The table lists the substitution energy, change in volume per atom, distance to the site's neighbours and density of states near the Fermi level of 10 point defects in crystals that contain molybdenum. All values were calculated with PBE in VASP.

| crystal | crystal structure | defect | substitution energy (eV) | change in volume (%) | mean distance to neighbours (Å) | DOS within 0.4 eV of the Fermi level (states/eV per atom) |
|---|---|---|---|---|---|---|
| Ti3Al2MoN2 | P3m1 | B-doped, cell of 32 atoms | 2.65 | 1.497 | 2.14 | 0.5 |
| NbMoCN | P3m1 | Cl-doped, cell of 36 atoms | 4.27 | 2.677 | 2.38 | 0.4 |
| TaWMoN3 | R3 | Bi-doped, +0.75% biaxial strain in the (0001) plane, cell of 24 atoms | 3.78 | 3.057 | 2.45 | 0.4 |
| W3MoSi8 | Pmmm | Al-doped, cell of 24 atoms | 0.12 | 0.637 | 2.65 | 0.2 |
| TaPt4MoSi6 | Pm | Ga-doped, cell of 24 atoms | 0.27 | 0.619 | 2.66 | 0.3 |
| Ti2MoSi6 | C222 | Nb-doped, cell of 36 atoms | -0.20 | 0.772 | 2.69 | 0.3 |
| Al5CuWMo | P4/mmm | Pt-doped, cell of 32 atoms | -0.07 | 0.959 | 2.74 | 0.3 |
| Al2CoMo | P4/mmm | Fe-doped, cell of 32 atoms | -0.29 | -0.879 | 2.75 | 0.6 |
| NbAl6Mo | P4/mmm | Sn-doped, cell of 32 atoms | 1.54 | 1.709 | 2.89 | 0.4 |
| Mo5Si3 | P6_3/mcm | Nb-doped, cell of 32 atoms | -0.67 | 0.518 | 2.96 | 0.8 |

The substitution energy was highest for Cl-doped NbMoCN and lowest for Nb-doped Mo5Si3, with values of 4.27 eV and -0.67 eV. A higher substitution energy tended to go with a larger change in volume per atom in this table. An example that did not follow was Ga-doped TaPt4MoSi6 against Nb-doped Ti2MoSi6. The substitution energy was 0.27 eV for Ga-doped TaPt4MoSi6 and -0.20 eV for Nb-doped Ti2MoSi6, yet the change in volume per atom of Ga-doped TaPt4MoSi6 (0.619 %) was smaller than that of Nb-doped Ti2MoSi6 (0.772 %).